### Fermi velocity and volume per atom for crystals that contain copper

The table lists the Fermi velocity and volume per atom of 14 crystals that contain copper, calculated with PBE+D3(BJ) in CP2K.

```
crystal            mean Fermi velocity (×10⁵ m/s)  volume per atom (Å³)
CuSe (P4/nmm)                                4.62                  18.4
CuCl2 (CdI2 type)                            1.20                  19.9
Al2Cu (Immm)                                10.63                  14.1
Cu3Bi (Fm-3m)                                7.96                  15.9
CuTe (rock salt)                             9.57                  20.3
Cu2PI (P3m1)                                 4.40                  21.6
CuSn2 (I4/mmm)                              10.08                  21.6
CuGePF (P4/mmm)                             10.85                  14.7
CuCl2 (P4/mmm)                               4.06                  25.0
CuSn (NiAs type)                            11.33                  19.0
CuSnO2 (Pm)                                  3.90                  14.4
Cu2HN (R3m)                                  2.06                   9.6
CuPbPF (P4/mmm)                             10.25                  18.9
CuAu (P4/mmm)                               10.53                  14.4
```

The largest volume per atom belongs to CuCl2 (P4/mmm) (25.0 Å³), the smallest volume per atom to Cu2HN (9.6 Å³). Across these crystals, Fermi velocity and volume per atom vary without a clear connection.